For 12 crystals of space group R3 that contain germanium, the density, density of states near the Fermi level and mean nearest-neighbour distance were computed at the PBEsol level in Quantum ESPRESSO 7.5 and are listed here.

```
crystal,density (g/cm³),DOS within 0.2 eV of the Fermi level (states/eV per atom),mean nearest-neighbour distance (Å)
Ta3V3GaGe,11.6,1.50,2.5272
GaCo4Ge3,9.1,0.74,2.3498
ZnCo4Ge3,9.1,0.65,2.3417
Pd4Si3Ge,8.4,0.30,2.5479
Co3NiSi3Ge,7.4,0.39,2.3143
VCo3Si3Ge,6.9,0.92,2.3014
InCuGe2O6,6.5,0.46,1.9229
Cd2Ge2I3N3,5.6,0.23,2.2837
Mg2HfGeSe6,5.6,0.13,2.5998
Mg2GeSnSe6,5.1,0.10,2.5954
Mg2TiGeSe6,4.8,0.14,2.5389
Si7Ge,3.1,0.14,2.3497
```

On the whole, the density of states near the Fermi level tended to be higher where the density was higher. An exception to this was found in ZnCo4Ge3 compared with VCo3Si3Ge: 9.1 g/cm³ against 6.9 g/cm³ for the density, which is higher for ZnCo4Ge3, but 0.65 states/eV per atom against 0.92 states/eV per atom for the density of states near the Fermi level, which is lower for ZnCo4Ge3. Pd4Si3Ge and InCuGe2O6 also went against the trend: Pd4Si3Ge had the higher density (8.4 g/cm³ against 6.5 g/cm³), yet its density of states near the Fermi level was lower than that of InCuGe2O6 (0.30 states/eV per atom against 0.46 states/eV per atom). Taking only the 3 crystals that contain selenium gave a mean density of states near the Fermi level of 0.12 states/eV per atom. The other crystals averaged 0.59 states/eV per atom.